The table below gives the density and volume per atom of 9 elemental crystals. All values come from PBE calculations carried out in the unnamed plane-wave code.

| crystal | density (g/cm³) | volume per atom (Å³) |
|---|---|---|
| Na (P6_222) | 0.8 | 45.18 |
| Na (I4/mmm) | 1.0 | 36.98 |
| Ca (I4_1/amd) | 1.5 | 44.13 |
| Rb (Fddd) | 1.6 | 90.41 |
| Al (bcc) | 2.6 | 16.93 |
| Y (P6/mmm) | 4.4 | 33.33 |
| Sb (Pm-3m) | 6.7 | 29.96 |
| Fe (Pm-3m) | 6.9 | 13.36 |
| Os (I4_1/amd) | 19.6 | 16.09 |

For the density, Os marks the upper end of the table at 19.6 g/cm³, and Na (P6_222) marks the lower end at 0.8 g/cm³. The density and the volume per atom largely run against each other: where the density is higher, the volume per atom is usually smaller.

Compare Rb with Na (I4/mmm). The density of Rb is higher (1.6 g/cm³ against 1.0 g/cm³), while its volume per atom is larger (90.41 Å³ against 36.98 Å³). The larger volume per atom of Rb would by itself make it less dense than Na (I4/mmm). Its heavier atoms reverse this: they average 85.5 u, while those of Na (I4/mmm) average 23.0 u.